Calculated values of the band gaps for 9 crystals that contain lithium are summarized below. The calculations used r2SCAN+D4 as implemented in the unnamed code. The mean atomic mass is given for reference and follows from the formula, not from the calculations.

| crystal | mean atomic mass (u) | band gap (eV) |
|---|---|---|
| LiF (zinc blende) | 12.97 | 8.70 |
| BaLiF3 (cubic perovskite) | 40.25 | 7.41 |
| LiBH4 (P6_3mc) | 3.63 | 7.34 |
| LiI (rock salt) | 66.92 | 5.01 |
| Li2ZrO3 (C2/c) | 25.52 | 4.47 |
| LiNbO3 (R-3) | 29.57 | 4.43 |
| Li2S (antifluorite) | 15.31 | 3.87 |
| Li2Se (antifluorite) | 30.95 | 3.47 |
| Li2O2 (P6_3/mmc) | 11.47 | 2.45 |

Sorting the crystals by band gap does not bring any clear order into their mean atomic masses.